# Calculated formation energy, volume per atom and effective hole mass of crystals that contain nitrogen

Below are 13 crystals that contain nitrogen with their formation energy, volume per atom and effective hole mass. Each value was computed in VASP at the r2SCAN level. Whether each crystal can be made is not known from these calculations. Some are paper structures only.

| crystal | structure | formation energy (eV/atom) | volume per atom (Å³) | hole mass (mₑ) |
|---|---|---|---|---|
| ScIn5N6 | P-4m2 | -0.41 | 15.46 | 0.53 |
| YScIn2N4 | Cm | -1.01 | 12.89 | 0.57 |
| CaMg2N2 | P-3m1 | -1.03 | 13.08 | 0.58 |
| Al3Ga2BN6 | P31m | -1.20 | 9.84 | 0.59 |
| ScAl2GaN4 | P2/m | -1.29 | 9.35 | 0.54 |
| YAlN2 | P4/nmm | -1.48 | 11.99 | 0.44 |
| Al5BN6 | R3 | -1.50 | 9.57 | 0.71 |
| Y2Sc2InN5 | Immm | -1.63 | 13.04 | 0.44 |
| Sc3GaN4 | C2/c | -1.67 | 11.01 | 0.50 |
| ScAl2CNO | R-3m | -1.86 | 11.14 | 0.43 |
| Sc5AlN6 | P2/m | -2.03 | 10.97 | 0.37 |
| YScN2 | C2 | -2.06 | 13.10 | 0.37 |
| YSc5N6 | C2/m | -2.15 | 12.01 | 0.35 |

The effective hole mass spans from 0.35 mₑ for YSc5N6 to 0.71 mₑ for Al5BN6. A larger effective hole mass usually goes with a higher formation energy in this table.

Al5BN6 goes against this. Its effective hole mass is larger than that of ScIn5N6 (0.71 mₑ against 0.53 mₑ). Yet its formation energy is lower (-1.50 eV/atom against -0.41 eV/atom). The 9 crystals that contain scandium have a mean effective hole mass of 0.46 mₑ. The rest average 0.58 mₑ.